**Mean nearest-neighbour distance and density of states near the Fermi level for a set of films with (010) faces that contain bismuth**

The table below lists the mean nearest-neighbour distance and density of states near the Fermi level of 7 films with (010) faces that contain bismuth, as calculated with PBEsol in VASP 6.6.1.

| crystal | crystal structure | film | mean nearest-neighbour distance (Å) | DOS within 0.2 eV of the Fermi level (states/eV per atom) |
|---|---|---|---|---|
| SnPb2Bi3(010) | – | 13 Å, Sn at the surface | 3.23 | 0.52 |
| Mg2Bi(010) | Amm2 | 5.3 Å | 3.02 | 0.42 |
| BiSbTe4(010) | C2/m | 6.9 Å | 2.92 | 0.57 |
| GaNiIrBi(010) | Pmn2_1 | 10.5 Å | 2.49 | 0.66 |
| Zr2GaBi(010) | Amm2 | 5.9 Å | 2.79 | 1.10 |
| InPb2Bi3(010) | – | 13 Å, In at the surface | 3.26 | 0.53 |
| InAgBi(010) | Imm2 | 10.6 Å | 3.00 | 0.56 |

- On the whole, crystals with a larger mean nearest-neighbour distance have a lower density of states near the Fermi level.
- The tendency does not hold in every case. Compare InPb2Bi3(010) and Mg2Bi(010): the former has the larger mean nearest-neighbour distance (3.26 Å against 3.02 Å), but its density of states near the Fermi level is higher (0.53 states/eV per atom against 0.42 states/eV per atom).
- The density of states near the Fermi level ranges from 0.42 states/eV per atom for Mg2Bi(010) to 1.10 states/eV per atom for Zr2GaBi(010).